Elemental crystals, with calculated shear modulus and density

Each row of the table is one of 11 elemental crystals, and the columns give its shear modulus and density. The numbers were calculated in UPET with PET-OMat-S.

```
crystal,shear modulus (GPa),density (g/cm³)
Tl (hcp),2,10.764
Sn (I4/mmm),7,7.097
Mg (fcc),12,1.766
Sn (diamond),18,5.352
Al (fcc),27,2.728
Ge (Ia-3),34,5.532
Ta (bcc),34,16.465
Si (Cmcm),45,2.119
Si (C2/m),52,2.196
Mn (fcc),60,8.162
Ir (hcp),122,21.915
```

We see no clear connection between the density and the shear modulus of these crystals. The highest shear modulus here is that of Ir, 122 GPa, and the lowest is that of Tl, 2 GPa.